Minimum direct gap and lattice parameter a for a set of crystals of space group I-4m2 that contain arsenic

Below are 6 crystals of space group I-4m2 that contain arsenic. Their minimum direct gap and lattice parameter a come from PBEsol calculations run in CP2K. The mean atomic mass needs no calculation of the crystal. It is fixed by the chemical formula.

```
crystal,mean atomic mass (u),minimum direct gap (eV),a (Å)
AlGa2AsP2,50.55,1.211,3.933
AlGa2As3,65.20,0.624,4.049
Al2GaSbAs2,65.88,0.727,4.164
Ga2InAsP2,65.19,0.513,4.018
Al2InAsP2,50.94,1.575,4.032
Al2GaAs3,58.08,1.073,4.052
```

The lattice parameter a ranges from 3.933 Å for AlGa2AsP2 up to 4.164 Å for Al2GaSbAs2. In most cases a crystal whose mean atomic mass is higher than another's also has a lattice parameter a that is larger.

AlGa2As3 and Al2GaAs3 go the other way. Although the mean atomic mass of AlGa2As3 is higher (65.20 u versus 58.08 u), its lattice parameter a of 4.049 Å is smaller than the 4.052 Å found for Al2GaAs3. The 3 crystals that contain phosphorus have a mean lattice parameter a of 3.994 Å, the others one of 4.088 Å.